# Data brief on crystals that contain sulfur: band gap and density

I ran LDA calculations in SIESTA on 17 crystals that contain sulfur, and the table below collects their band gap and density. I took the mean atomic mass from the formula, not from the calculations.

| crystal | structure | band gap (eV) | density (g/cm³) | mean atomic mass (u) |
|---|---|---|---|---|
| Na3LiZn2S4 | Imm2 | 1.576 | 3.000 | 33.49 |
| TaNbS5 | I4mm | 0.000 | 3.134 | 62.02 |
| Mg4Te2SeS | P3m1 | 1.678 | 3.393 | 57.93 |
| Al2GaInS6 | P-3m1 | 0.744 | 3.674 | 43.09 |
| LiZr2BiS6 | Pmm2 | 1.007 | 3.933 | 59.07 |
| Ga2GeS4 | R-3m | 0.000 | 4.389 | 48.62 |
| AlSnS2F | P4/mmm | 0.000 | 4.593 | 45.76 |
| TiSeS | P3m1 | 0.000 | 4.622 | 52.97 |
| HfTiS4 | P-3m1 | 0.000 | 5.160 | 59.10 |
| RbBiS2 | R-3m | 1.301 | 5.404 | 89.64 |
| MgPbS2 | Pmmn | 1.085 | 5.699 | 73.91 |
| NbWMo2S8 | P-6m2 | 0.000 | 5.865 | 60.43 |
| WSnS4 | P2_1/m | 0.000 | 6.169 | 71.80 |
| HfSnSe2S2 | Pm | 0.000 | 6.232 | 86.54 |
| ZnHgTeS | P3m1 | 0.000 | 6.744 | 106.41 |
| Cd3TeS2 | I4/mmm | 0.000 | 6.813 | 88.16 |
| ReMoSeS3 | P3m1 | 0.000 | 7.250 | 76.22 |

ReMoSeS3 has the highest density here (7.250 g/cm³), while Na3LiZn2S4 has the lowest (3.000 g/cm³). On the whole, the mean atomic mass follows the density: a higher density mostly comes with a higher mean atomic mass. I note an exception in AlSnS2F and TaNbS5. The density is 4.593 g/cm³ for AlSnS2F and 3.134 g/cm³ for TaNbS5, and the mean atomic mass is 45.76 u and 62.02 u, so the mean atomic mass of AlSnS2F is lower. The volume per atom explains the result. For TaNbS5 it is 32.9 Å³, for AlSnS2F 16.5 Å³, and this larger volume outweighs the heavier atoms of TaNbS5, making TaNbS5 the less dense of the two.